For this exercise, the effective hole mass and volume per atom of 9 crystals that contain cadmium were calculated with PBE+D3, using SIESTA, and collected in the table below.

```
crystal              hole mass (mₑ)  volume per atom (Å³)
Mg2Zn4CdSnO8 (P1)              1.88                 13.45
MgZn2CdSi2O8 (C2/m)            1.13                 10.41
Ba5CdO6 (Pmmm)                 0.95                 19.92
MgZnCdO3 (Cm)                  0.61                 13.52
Be3Cd4Te6Se (Cm)               0.30                 28.04
MgZn2CdTe4 (P-4m2)             0.25                 31.00
Cd3HgSeS3 (Pm)                 0.21                 26.27
MgCdHgTe3 (C222)               0.19                 33.96
Mg2CdHg3Te6 (C2)               0.17                 33.92
```

The effective hole mass was largest for Mg2Zn4CdSnO8 and smallest for Mg2CdHg3Te6, with values of 1.88 mₑ and 0.17 mₑ. When the crystals were compared by effective hole mass and by volume per atom, a larger effective hole mass was mostly matched by a smaller volume per atom. For Mg2Zn4CdSnO8 compared with MgZn2CdSi2O8, the tendency was reversed. The effective hole mass was 1.88 mₑ against 1.13 mₑ, while the volume per atom was 13.45 Å³ against 10.41 Å³, so Mg2Zn4CdSnO8 had the larger effective hole mass and still the larger volume per atom.